In the following table you will find 8 crystals of three elements together with their effective hole mass and band gap. All of these numbers were calculated with LDA in SIESTA 5.4.2. The geometries were fixed in advance by a relaxation with r2SCAN+rVV10, and these calculations used them as they were.

| crystal | structure | hole mass (mₑ) | band gap (eV) |
|---|---|---|---|
| Ge3SnO6 | R3 | 0.9 | 2.767 |
| HfSnO3 | R-3 | 0.5 | 2.148 |
| AlBN2 | Aem2 | 1.0 | 2.195 |
| Hg2MoO4 | C2/c | 0.5 | 1.610 |
| MgSnO2 | P4/nmm | 1.1 | 1.666 |
| SnPb3O6 | R3 | 1.2 | 1.770 |
| Ga2NCl | P-6m2 | 1.4 | 0.323 |
| Si3SnO6 | R3 | 0.5 | 1.319 |

As far as this table goes, the effective hole mass does not follow the band gap in any recognisable way.